### Ionisation energy, electron affinity and minimum direct gap for a set of films that contain aluminium

The table lists 12 films that contain aluminium with their ionisation energy, electron affinity and minimum direct gap. All values were calculated with r2SCAN+D3(BJ) in GPAW. The structures used here come from an earlier relaxation with PBEsol.

| crystal | crystal structure | film | ionisation energy (eV) | electron affinity (eV) | minimum direct gap (eV) |
|---|---|---|---|---|---|
| AlGa2As3(11-20) | P3m1 | 10.1 Å | 5.343 | 4.300 | 1.44 |
| Al2GaAs2P(11-20) | P3m1 | 7.9 Å | 5.626 | 4.187 | 1.72 |
| AlCuTe2(11-20) | P3m1 | 4.2 Å | 5.313 | 3.341 | 1.97 |
| AlGa4As5(100) | Imm2 | 8.1 Å | 5.327 | 3.986 | 1.34 |
| AlIn2P3(010) | Imm2 | 18.2 Å | 5.531 | 3.996 | 1.94 |
| AlP(110) | zinc blende | 11.6 Å | 6.019 | 4.464 | 1.96 |
| Li2AlAuAs2(11-20) | R3m | 8.5 Å | 4.189 | 3.398 | 1.17 |
| Al2GaAs3(100) | I-4m2 | 4.0 Å | 5.769 | 3.674 | 2.17 |
| Al2Ga2In2Sb3As3(100) | – | 8 Å, Sb at the surface | 4.534 | 3.967 | 0.75 |
| Al2Ga2In2As3P3(100) | – | 8 Å, P at the surface | 5.461 | 4.096 | 1.49 |
| AlGaInN3(100) | P2_1 | 9.8 Å | 5.616 | 3.830 | 1.79 |
| AlGaInAs3(100) | – | 8 Å, As at the surface | 5.262 | 4.006 | 1.51 |

Crystals with a higher ionisation energy mostly have a larger minimum direct gap as well. There are exceptions. Among the departures from this tendency is Al2GaAs2P(11-20). Its ionisation energy of 5.626 eV exceeds the 5.313 eV of AlCuTe2(11-20), whereas its minimum direct gap (1.72 eV) is smaller than the 1.97 eV found for AlCuTe2(11-20). AlCuTe2(11-20) and AlGa4As5(100) are close in ionisation energy, with 5.313 eV and 5.327 eV. In minimum direct gap they are far apart, at 1.97 eV and 1.34 eV.